The following 10 crystals that contain lithium were calculated with PET-MAD-S 1.6 in UPET, and the table reports their density, formation energy and volume per atom. Unlike the other columns, the mean atomic mass is obtained from the formula rather than from the calculations.

```
crystal                density (g/cm³)  formation energy (eV/atom)  mean atomic mass (u)  volume per atom (Å³)
CaLiSn2 (F-43m)                  4.499                      -0.260                 71.11                26.245
K2Li2AsBr (R3m)                  2.026                      -0.902                 41.15                33.727
Li6WGeS8 (P-42m)                 2.152                      -1.046                 34.66                26.747
Li2AgSn (F-43m)                  5.712                      -0.380                 60.12                17.475
LiMgSb (half-Heusler)            3.989                      -0.461                 51.00                21.232
NaLiAsPN4 (I-4)                  3.667                      -0.526                 23.98                10.861
Li2PbAsP (P4mm)                  5.076                      -0.153                 65.40                21.393
LiMgHg (half-Heusler)            6.146                      -0.049                 77.28                20.880
LiBeN (P2_1/c)                   1.970                      -1.023                  9.99                 8.416
Li3TlTeSe2 (P4/mmm)              4.544                      -0.744                 72.96                26.665
```

The formation energies and densities broadly follow each other: where the formation energy is higher, the density is mostly higher too. A case that does not fit is the comparison of LiMgSb (formation energy -0.461 eV/atom, density 3.989 g/cm³) with Li3TlTeSe2 (formation energy -0.744 eV/atom, density 4.544 g/cm³), where the higher formation energy is accompanied by a lower density. Among the crystals listed, LiMgHg has the highest formation energy, at -0.049 eV/atom, while Li6WGeS8 has the lowest, at -1.046 eV/atom.